Calculated change in volume per atom and distance to the site's neighbours of point defects in crystals that contain gallium

The table that follows gathers 6 point defects in crystals that contain gallium together with their change in volume per atom and distance to the site's neighbours. The values are not measured but calculated, with MACE-MPA-0 as implemented in MACE 0.3.16.

| crystal | crystal structure | defect | change in volume (%) | mean distance to neighbours (Å) |
|---|---|---|---|---|
| Ti2GaC | P6_3/mmc | 12.5% Si | 2.802 | 2.340 |
| AlGaPN | P3m1 | 12.5% O, +0.8% biaxial strain in the (0001) plane | −0.071 | 2.148 |
| Al4Ga4As3P5 | Cm | C-doped, cell of 32 atoms | −2.794 | 2.065 |
| AlGa3O6 | R3 | Zn-doped, cell of 40 atoms | 0.783 | 2.119 |
| GaInCu2Se4 | I-4 | Mg-doped, cell of 32 atoms | 1.616 | 2.597 |
| GaIn5N6 | P3m1 | Ti-doped, cell of 36 atoms | −1.478 | 1.968 |

No crystal in the table exceeds Mg-doped GaInCu2Se4 in distance to the site's neighbours (2.597 Å), and none falls below Ti-doped GaIn5N6 (1.968 Å). There is a tendency, though not a strict one, for the distance to the site's neighbours to increase with the change in volume per atom. A counterexample: Ti2GaC with 12.5% Si (change in volume per atom 2.802 %, distance to the site's neighbours 2.340 Å) and Mg-doped GaInCu2Se4 (change in volume per atom 1.616 %, distance to the site's neighbours 2.597 Å). The change in volume per atom of Ti2GaC with 12.5% Si is larger, yet its distance to the site's neighbours is smaller.